The table lists the distance to the site's neighbours and substitution energy of 13 germanium-doped crystals, all calculated with MACE-MPA-0 in MACE 0.3.16.

| crystal | crystal structure | defect | mean distance to neighbours (Å) | substitution energy (eV) |
|---|---|---|---|---|
| SnBiSbSe4 | – | Ge-doped, sheet, cell of 28 atoms | 2.908 | 0.4 |
| TiNbAl2Ru4 | R-3m | Ge-doped, cell of 32 atoms | 2.653 | 0.4 |
| MnPTe3 | – | Ge-doped, sheet, cell of 30 atoms | 2.527 | -0.6 |
| Al5Ga3As8 | P3m1 | Ge-doped, cell of 48 atoms | 2.485 | 0.8 |
| NiSi | Pnma | Ge-doped, cell of 32 atoms | 2.477 | 0.4 |
| Fe4AsP | P4mm | Ge-doped, cell of 24 atoms | 2.443 | 0.2 |
| Al2AsP | R3m | Ge-doped, cell of 28 atoms | 2.439 | 1.4 |
| AlP | zinc blende | Ge-doped, cell of 32 atoms | 2.431 | 1.8 |
| SiC | P3m1 | Ge-doped, cell of 70 atoms | 2.240 | 4.4 |
| Sc3GaN4 | R-3m | Ge-doped, cell of 32 atoms | 2.115 | 1.1 |
| ScGa2InO6 | R3 | Ge-doped, cell of 40 atoms | 1.985 | 5.0 |
| Ga2InN3 | P3m1 | Ge-doped, cell of 36 atoms | 1.933 | 1.2 |
| Al3GaIn2N6 | Cm | Ge-doped, cell of 36 atoms | 1.906 | 2.4 |

Among these crystals, Ge-doped SnBiSbSe4 has the largest distance to the site's neighbours, at 2.908 Å, while Ge-doped Al3GaIn2N6 has the smallest, at 1.906 Å. Taken over the whole table, a smaller distance to the site's neighbours is mostly found together with a higher substitution energy. Compare Ge-doped SiC and Ge-doped Ga2InN3. Although the substitution energy of Ge-doped SiC is higher (4.4 eV against 1.2 eV), its distance to the site's neighbours (2.240 Å) is larger than the 1.933 Å of Ge-doped Ga2InN3.